## Computed maximum atomic spin moment and degree of spin polarisation near the Fermi level for crystals that contain chromium

Below are 11 crystals that contain chromium. The maximum atomic spin moment and degree of spin polarisation near the Fermi level in the table come from LDA calculations run in SIESTA. All geometries come from an earlier relaxation with r2SCAN. These results do not establish that all the crystals can be made, and some of them have only been described on paper.

```json
[
  {"crystal": "HfNb2CrC4 (R3m)", "max. spin moment of an atom (μB)": 1.592, "degree of spin polarisation (%)": 21.21},
  {"crystal": "Sr2TiCrO6 (Fm-3m)", "max. spin moment of an atom (μB)": 1.764, "degree of spin polarisation (%)": 99.70},
  {"crystal": "CrRh3 (Cu3Au type)", "max. spin moment of an atom (μB)": 1.808, "degree of spin polarisation (%)": 37.86},
  {"crystal": "Sr2CrSnO6 (Fm-3m)", "max. spin moment of an atom (μB)": 1.858, "degree of spin polarisation (%)": 100.00},
  {"crystal": "Ti4CrN5 (I4/m)", "max. spin moment of an atom (μB)": 1.954, "degree of spin polarisation (%)": 16.76},
  {"crystal": "Nb2CrCN2 (Imm2)", "max. spin moment of an atom (μB)": 2.165, "degree of spin polarisation (%)": 21.86},
  {"crystal": "V4CrN5 (I4/m)", "max. spin moment of an atom (μB)": 2.170, "degree of spin polarisation (%)": 29.20},
  {"crystal": "Hf4CrN5 (I4/m)", "max. spin moment of an atom (μB)": 2.447, "degree of spin polarisation (%)": 20.48},
  {"crystal": "Hf2Cr3CN4 (R-3m)", "max. spin moment of an atom (μB)": 2.534, "degree of spin polarisation (%)": 50.52},
  {"crystal": "Zr4CrN5 (I4/m)", "max. spin moment of an atom (μB)": 2.665, "degree of spin polarisation (%)": 23.72},
  {"crystal": "NbCrO4 (I-4m2)", "max. spin moment of an atom (μB)": 2.686, "degree of spin polarisation (%)": 68.54}
]
```

Of all entries, Sr2CrSnO6 has the highest degree of spin polarisation near the Fermi level (100.00 %), while the degree of spin polarisation near the Fermi level of Ti4CrN5 is lowest (16.76 %). For this set, knowing the maximum atomic spin moment tells you little about the degree of spin polarisation near the Fermi level.

Compare Zr4CrN5 and NbCrO4: almost equal in maximum atomic spin moment (2.665 μB vs. 2.686 μB), yet the degree of spin polarisation near the Fermi level differs clearly (23.72 % vs. 68.54 %). For Ti4CrN5 16.76 %, Zr4CrN5 23.72 %, Hf4CrN5 20.48 %, where only one element moves down the group, the degree of spin polarisation near the Fermi level goes up at some steps and down at others.